### Computed shear modulus, transverse speed of sound and formation energy for crystals of space group Pm that contain silicon

Here we collect shear modulus, transverse speed of sound and formation energy of 15 crystals of space group Pm that contain silicon, each value calculated with PET-OMAD-S using UPET 0.3.1.

```
crystal      shear modulus (GPa)  transverse speed of sound (km/s)  formation energy (eV/atom)
Si7GeC8                   171.16                               6.9                     −0.1848
ZrSi7C8                   117.53                               5.7                     −0.1375
Zr3TiSi4                   91.91                               4.1                     −0.9696
HfTiSi4N8                  72.27                               4.0                     −1.2309
ZrTiMo2Si4                 98.41                               4.0                     −0.6261
TiNbMo2Si8                 86.14                               3.9                     −0.4481
ZrTi3Si2Ge2                82.41                               3.8                     −0.8041
HfTi2TaSi8                 91.32                               3.8                     −0.6027
ZrTiTa2Si4                100.16                               3.5                     −0.7394
ZrHf2TiSi4                 89.78                               3.4                     −0.9071
Zr3Si2GeN8                 35.11                               2.8                     −0.9961
PtIrSiGe                   74.52                               2.3                     −0.6082
ZrHfPd2Si4                 40.90                               2.3                     −0.5845
Ta5Pt3Si8                  57.21                               2.2                     −0.4619
ZrPt3Si3Ge                 47.00                               2.1                     −0.6268
```

- We see a general tendency for a higher shear modulus to go with a higher transverse speed of sound.
- Compare ZrTiTa2Si4 with HfTiSi4N8: the shear modulus of ZrTiTa2Si4 is higher (100.16 GPa against 72.27 GPa), and still its transverse speed of sound is lower, at 3.5 km/s against 4.0 km/s.
- The 3 crystals that contain platinum have a mean shear modulus of 59.58 GPa. The others average 89.76 GPa.